# Effective hole mass and band gap across crystals of space group C2

For this table we took 10 crystals of space group C2 and ran PBEsol calculations in GPAW 26.7.0 to get their effective hole mass and band gap. We did not relax the structures in these runs. That had been done beforehand with PBE. We did not compute the mean atomic mass. We just read it off the chemical formula. As a rule, PBEsol underestimates band gaps compared with measurement.

```
crystal        hole mass (mₑ)  mean atomic mass (u)  band gap (eV)
LuYSi2O7                  2.6                    39            4.6
CdHg5Te6                  0.6                   157            0.5
InB3O6                    2.7                    24            3.2
K4Na4SiGe3As8             1.5                    55            0.6
SiGe3S8                   0.9                    42            1.5
Au2SbAsO8                 2.2                    60            1.7
HfAg4SnPb2Se8             0.7                   111            0.6
Si3GeO8                   2.3                    24            4.6
ScB3O6                    2.2                    17            4.2
Al2Ga3In3P8               0.2                    53            1.3
```

Crystals whose effective hole mass was larger usually had a band gap that was larger as well, with some exceptions. One exception was InB3O6 against Si3GeO8. InB3O6 had the larger effective hole mass (2.7 mₑ against 2.3 mₑ), yet its band gap was smaller, 3.2 eV against 4.6 eV. The 5 crystals that contain oxygen had a mean effective hole mass of 2.4 mₑ, compared with 0.8 mₑ for the others.